**Formation energy and volume per atom for crystals of space group P6_3/mmc**

17 crystals of space group P6_3/mmc are listed below with their formation energy and volume per atom. All values were calculated with MACE-MPA-0 in MACE.

```
crystal     formation energy (eV/atom)  volume per atom (Å³)
VMo3N4                           -0.52                 9.704
WMoN2                            -0.34                 9.919
RbMgBO3                          -2.39                12.050
Ti2RuC                           -0.61                12.673
ScInO3                           -2.66                13.182
Mn3Sn                             0.09                13.907
MoAs                             -0.20                16.014
CoGe                              0.21                16.748
Ba3SrNb2O9                       -2.99                17.316
HfRe2                            -0.40                17.317
Zr2InC                           -0.74                18.359
Ga3Ge                             0.09                19.016
LaZnPt2                          -0.93                19.351
SrSnS3                           -0.90                25.490
BaPdSe3                          -0.93                25.995
BaZrSe3                          -1.60                29.547
La2MgPb                          -0.17                31.752
```

VMo3N4 sits at the bottom in volume per atom with 9.704 Å³. La2MgPb sits at the top with 31.752 Å³. No clear relation between the volume per atom and the formation energy is seen in this table.